The table below lists the band gap and mean nearest-neighbour distance of 7 crystals with the rock-salt structure that contain sulfur, calculated at the AM05 level with SIESTA.

```
crystal  band gap (eV)  mean nearest-neighbour distance (Å)
ZnS              0.000                                 2.51
CaS              2.251                                 2.83
SnS              0.000                                 2.90
PbS              0.424                                 2.98
GeS              0.000                                 2.69
BaS              2.304                                 3.19
CdS              0.157                                 2.71
```

- For mean nearest-neighbour distance, the extremes are BaS at 3.19 Å and ZnS at 2.51 Å, the former being the largest and the latter the smallest in the table.
- A larger band gap tends to go with a larger mean nearest-neighbour distance, although not in every case.
- Compare CdS with SnS: band gap 0.157 eV against 0.000 eV, mean nearest-neighbour distance 2.71 Å against 2.90 Å. Here the larger band gap comes with a smaller mean nearest-neighbour distance, contrary to the tendency.
- Down one group of the periodic table, the mean nearest-neighbour distance climbs step by step: GeS 2.69 Å, SnS 2.90 Å, PbS 2.98 Å.